Table of mean nearest-neighbour distance and minimum direct gap for crystals of two elements

The table below lists the calculated mean nearest-neighbour distance and minimum direct gap of 11 crystals of two elements, obtained with SCAN in VASP. Unlike the other columns, the mean atomic mass comes from the chemical formula, not from the calculations.

```json
[
  {"crystal": "Ag2O (Pn-3m)", "mean atomic mass (u)": 77, "mean nearest-neighbour distance (Å)": 2.05, "minimum direct gap (eV)": 0.24},
  {"crystal": "Cs2O (R-3m)", "mean atomic mass (u)": 94, "mean nearest-neighbour distance (Å)": 2.85, "minimum direct gap (eV)": 1.83},
  {"crystal": "InI (rock salt)", "mean atomic mass (u)": 121, "mean nearest-neighbour distance (Å)": 3.48, "minimum direct gap (eV)": 1.50},
  {"crystal": "PbS2 (I4/mcm)", "mean atomic mass (u)": 90, "mean nearest-neighbour distance (Å)": 2.41, "minimum direct gap (eV)": 1.00},
  {"crystal": "ZnTe (wurtzite)", "mean atomic mass (u)": 96, "mean nearest-neighbour distance (Å)": 2.64, "minimum direct gap (eV)": 1.65},
  {"crystal": "Al4C3 (R-3m)", "mean atomic mass (u)": 21, "mean nearest-neighbour distance (Å)": 1.96, "minimum direct gap (eV)": 2.34},
  {"crystal": "AlAs (Pa-3)", "mean atomic mass (u)": 51, "mean nearest-neighbour distance (Å)": 2.41, "minimum direct gap (eV)": 0.71},
  {"crystal": "ZnO (wurtzite)", "mean atomic mass (u)": 41, "mean nearest-neighbour distance (Å)": 1.97, "minimum direct gap (eV)": 1.16},
  {"crystal": "MgTe (wurtzite)", "mean atomic mass (u)": 76, "mean nearest-neighbour distance (Å)": 2.79, "minimum direct gap (eV)": 3.09},
  {"crystal": "HfO2 (P4_2/mnm)", "mean atomic mass (u)": 70, "mean nearest-neighbour distance (Å)": 2.07, "minimum direct gap (eV)": 4.44},
  {"crystal": "SiO2 (fluorite)", "mean atomic mass (u)": 20, "mean nearest-neighbour distance (Å)": 1.96, "minimum direct gap (eV)": 2.62}
]
```

Mean nearest-neighbour distance and mean atomic mass tend to move together here, a larger mean nearest-neighbour distance mostly coming with a higher mean atomic mass. Against the tendency, AlAs combines a larger mean nearest-neighbour distance than Ag2O (2.41 Å against 2.05 Å) with a mean atomic mass that is lower (51 u against 77 u).